## Calculated elastic constant C13 and minimum optical phonon frequency of crystals that contain scandium

For 10 crystals that contain scandium, we calculated the elastic constant C13 and minimum optical phonon frequency with MACE-MPA-0, using MACE 0.3.16, and gathered the results in the table.

```
crystal     structure  C13 (GPa)  min. optical phonon at Γ (cm⁻¹)
Sc2CoSnO6       P-6m2      117.6                            75.16
La2ScInO6      P4/mmm       79.5                          −260.41
ScAl3O6         P-3m1      122.1                           138.67
ScInO2       P6_3/mmc       45.7                            28.62
YScP2          P4/mmm       33.8                           113.53
GdScIn       P6_3/mmc       21.7                            47.71
Sc4GaIn         P-6m2       35.6                            79.98
Sc2AlGaSe6         R3       23.9                            67.01
ScIr6AsP3         P-6      206.2                            21.15
ScBO3            R-3c       88.3                           171.90
```

- ScBO3 has the highest minimum optical phonon frequency in the table, at 171.90 cm⁻¹, and La2ScInO6 the lowest, at −260.41 cm⁻¹.
- In this table, elastic constant C13 and minimum optical phonon frequency show no clear connection.
- Averaged over the 4 crystals that contain indium, the minimum optical phonon frequency is −26.03 cm⁻¹. Averaged over all the others, it is 97.90 cm⁻¹.

Some entries in this phonon table carry a minus sign. These are imaginary frequencies, written as negative values, and they tell us that the structure is not stable in this form. Not all of these crystals are necessarily real. Calculations of this kind do not show which ones can be made, and a few exist only on paper.